### Calculated density of states near the Fermi level, surface energy and work function of films with (11-20) faces

For 9 films with (11-20) faces, the density of states near the Fermi level, surface energy and work function were calculated with PBE using GPAW and are given below.

| crystal | crystal structure | film | DOS within 0.2 eV of the Fermi level (states/eV per atom) | surface energy (J/m²) | work function (eV) |
|---|---|---|---|---|---|
| Ti2C(11-20) | R-3m | 4.6 Å | 1.224 | 2.865 | 3.3 |
| ZrHf3(11-20) | P-6m2 | 4.8 Å | 1.253 | 1.776 | 3.3 |
| NbMoN2(11-20) | P-6m2 | 7.4 Å | 0.443 | 1.670 | 4.0 |
| CuAuSnBi(11-20) | P3m1 | 4.4 Å | 0.356 | 0.458 | 4.3 |
| RuMoN2(11-20) | P6_3/mmc | 4.3 Å | 0.813 | 1.825 | 4.3 |
| PdTe(11-20) | NiAs type | 6.3 Å | 0.467 | 0.439 | 4.6 |
| MnAlNi(11-20) | P6_3/mmc | 8.3 Å | 0.901 | 1.898 | 4.7 |
| GaCuTe2(11-20) | R-3m | 8.1 Å | 0.453 | 0.303 | 4.8 |
| TiAs(11-20) | P6_3/mmc | 3.7 Å | 0.693 | 0.907 | 4.8 |

As a rule, crystals whose density of states near the Fermi level is higher also have a higher surface energy. One departure is seen for ZrHf3(11-20), whose density of states near the Fermi level of 1.253 states/eV per atom is higher than the 0.901 states/eV per atom of MnAlNi(11-20), while its surface energy of 1.776 J/m² is lower than the 1.898 J/m² of MnAlNi(11-20). Among the crystals listed, ZrHf3(11-20) has the highest density of states near the Fermi level, at 1.253 states/eV per atom, and CuAuSnBi(11-20) the lowest, at 0.356 states/eV per atom.